For 11 point defects in crystals that contain magnesium, I calculated the maximum shift of a host atom, defect formation energy, gap between filled and empty levels and outward shift of the neighbours with r2SCAN in VASP 6.6.1. The results are in the table below.

```json
[
  {"crystal": "Mg2Hf3O8", "crystal structure": "P6_3mc", "defect": "Hf vacancy, cell of 25 atoms", "max. shift of a host atom (Å)": 0.87, "defect formation energy (eV)": 15.0, "gap between filled and empty levels (eV)": 0.88, "mean outward shift of neighbours (Å)": 0.241},
  {"crystal": "KMgF3", "crystal structure": "cubic perovskite", "defect": "K vacancy, cell of 39 atoms", "max. shift of a host atom (Å)": 0.07, "defect formation energy (eV)": 7.3, "gap between filled and empty levels (eV)": 0.00, "mean outward shift of neighbours (Å)": 0.069},
  {"crystal": "MgSb2O6", "crystal structure": "P4_2/mnm", "defect": "O vacancy (site 2 of 2), cell of 35 atoms", "max. shift of a host atom (Å)": 0.09, "defect formation energy (eV)": 4.3, "gap between filled and empty levels (eV)": 0.98, "mean outward shift of neighbours (Å)": -0.021},
  {"crystal": "MgZn4O5", "crystal structure": "Cm", "defect": "O vacancy (site 1 of 5), cell of 29 atoms", "max. shift of a host atom (Å)": 0.23, "defect formation energy (eV)": 4.2, "gap between filled and empty levels (eV)": 2.47, "mean outward shift of neighbours (Å)": -0.210},
  {"crystal": "MgCr2O4", "crystal structure": "spinel", "defect": "Cr-on-Mg antisite, cell of 28 atoms", "max. shift of a host atom (Å)": 0.04, "defect formation energy (eV)": 3.4, "gap between filled and empty levels (eV)": 0.00, "mean outward shift of neighbours (Å)": 0.025},
  {"crystal": "MgCdS2", "crystal structure": "R-3m", "defect": "S vacancy, cell of 27 atoms", "max. shift of a host atom (Å)": 0.64, "defect formation energy (eV)": 3.0, "gap between filled and empty levels (eV)": 1.83, "mean outward shift of neighbours (Å)": -0.188},
  {"crystal": "MgMnO3", "crystal structure": "R-3", "defect": "Mg-on-Mn antisite, cell of 40 atoms", "max. shift of a host atom (Å)": 0.14, "defect formation energy (eV)": 2.6, "gap between filled and empty levels (eV)": 0.00, "mean outward shift of neighbours (Å)": 0.119},
  {"crystal": "MgZn2O3", "crystal structure": "Cmc2_1", "defect": "Zn-on-Mg antisite, cell of 24 atoms", "max. shift of a host atom (Å)": 0.03, "defect formation energy (eV)": 2.5, "gap between filled and empty levels (eV)": 1.76, "mean outward shift of neighbours (Å)": 0.017},
  {"crystal": "Mg2Zn2CdO5", "crystal structure": "R3m", "defect": "Cd-on-Zn antisite (site 1 of 2), cell of 30 atoms", "max. shift of a host atom (Å)": 0.19, "defect formation energy (eV)": 1.1, "gap between filled and empty levels (eV)": 1.03, "mean outward shift of neighbours (Å)": 0.179},
  {"crystal": "MgTaNbO6", "crystal structure": "P4_2nm", "defect": "Ta-on-Nb antisite, cell of 36 atoms", "max. shift of a host atom (Å)": 0.00, "defect formation energy (eV)": -0.7, "gap between filled and empty levels (eV)": 2.99, "mean outward shift of neighbours (Å)": 0.001},
  {"crystal": "MgZn3O4", "crystal structure": "Amm2", "defect": "Mg-on-Zn antisite (site 1 of 2), cell of 32 atoms", "max. shift of a host atom (Å)": 0.02, "defect formation energy (eV)": -2.5, "gap between filled and empty levels (eV)": 1.82, "mean outward shift of neighbours (Å)": -0.017}
]
```

The largest outward shift of the neighbours belongs to the Hf vacancy in Mg2Hf3O8 (0.241 Å), and the smallest outward shift of the neighbours to the O vacancy in MgZn4O5 (−0.210 Å). Crystals with a larger outward shift of the neighbours tend, on the whole, to have a smaller gap between filled and empty levels.

This does not hold for the Cd-on-Zn antisite in Mg2Zn2CdO5 and the Cr-on-Mg antisite in MgCr2O4. The outward shift of the neighbours of the Cd-on-Zn antisite in Mg2Zn2CdO5 is larger, at 0.179 Å against 0.025 Å, but its gap between filled and empty levels is larger, at 1.03 eV against 0.00 eV. Another exception is the Hf vacancy in Mg2Hf3O8, whose outward shift of the neighbours of 0.241 Å is larger than that of the K vacancy in KMgF3 (0.069 Å), while its gap between filled and empty levels (0.88 eV) is nonetheless larger than the value for the K vacancy in KMgF3 (0.00 eV).

The defect energies are for neutral defects, with atoms exchanged with the pure elements.